Table of work function and density of states near the Fermi level for films with (110) faces that contain nickel

This data set lists the work function and density of states near the Fermi level of 13 films with (110) faces that contain nickel, all calculated with r2SCAN in VASP. The crystal structures used here had already been relaxed with PBE before these calculations were run.

| crystal | crystal structure | film | work function (eV) | DOS within 0.2 eV of the Fermi level (states/eV per atom) |
|---|---|---|---|---|
| MnNi(110) | CsCl type | 4.1 Å | 4.328 | 0.479 |
| CoNiSi4(110) | I4_1/amd | 3.8 Å | 4.725 | 0.452 |
| FeCoNi2(110) | Pmm2 | 4.1 Å | 4.888 | 0.826 |
| AlNiAg(110) | I4mm | 8.5 Å | 4.736 | 0.435 |
| AlNi(110) | CsCl type | 12.3 Å | 4.866 | 0.477 |
| Ta5Al4Ni6(110) | – | 11 Å, Al at the surface | 4.167 | 0.678 |
| Zn2GaNi3(110) | P4/mmm | 3.9 Å | 4.547 | 0.628 |
| Al3NiRu(110) | I4mm | 6.5 Å | 4.678 | 0.432 |
| Fe2NiN3(110) | – | 9 Å, Ni at the surface | 4.961 | 0.647 |
| Al3NiCuIr(110) | P4mm | 4.2 Å | 4.831 | 0.462 |
| NiPtGe2(110) | Pmc2_1 | 12.4 Å | 4.808 | 0.305 |
| NiSi2(110) | fluorite | 7.7 Å | 4.627 | 0.250 |
| MgNiBi(110) | half-Heusler | 11.1 Å | 4.159 | 0.481 |

The density of states near the Fermi level is highest for FeCoNi2(110), with 0.826 states/eV per atom, and lowest for NiSi2(110), with 0.250 states/eV per atom. The work functions do not follow the densities of states near the Fermi level in any clear way across this set.